Listed below are 14 crystals that contain manganese together with their volume per atom and density. The values come from SevenNet-0 calculations performed in SevenNet 0.13.0. The mean atomic mass given in the table is derived from the composition alone.

```
crystal	structure	volume per atom (Å³)	mean atomic mass (u)	density (g/cm³)
MnNiO2	P3m1	10.441	36	5.790
MnNi3	P-6m2	10.701	58	8.962
LiMnPO4	Pnma	11.191	22	3.325
Mn2Fe3Ni4Pd	P4mm	11.998	62	8.562
Mg3MnZn2O6	P3m1	12.628	30	3.886
MnNi2Pt	P2/m	12.814	92	11.903
MnInNi2	Pm-3m	14.029	72	8.497
Mg3MnNi8Sn4	Pm-3m	14.435	67	7.709
MnRuAs	P-62m	14.895	77	8.581
Ti3Mn	Cu3Au type	15.307	50	5.385
LaMnCuIr2As12	P-1	18.601	91	8.092
MnAgPtPb	P-42m	18.866	141	12.435
BaNbMnAs2	I-4m2	22.903	87	6.308
BaMnSbP	I4/mmm	25.699	86	5.573
```

There is a general tendency for the mean atomic mass to increase along with the volume per atom, with some departures from it. The trend does not hold for Ti3Mn and MnNi2Pt. Although the volume per atom of Ti3Mn is larger (15.307 Å³ compared with 12.814 Å³), its mean atomic mass of 50 u is lower than the 92 u of MnNi2Pt. For the 6 entries that contain nickel, the volume per atom averages 12.403 Å³. The corresponding mean for the other entries is 17.511 Å³.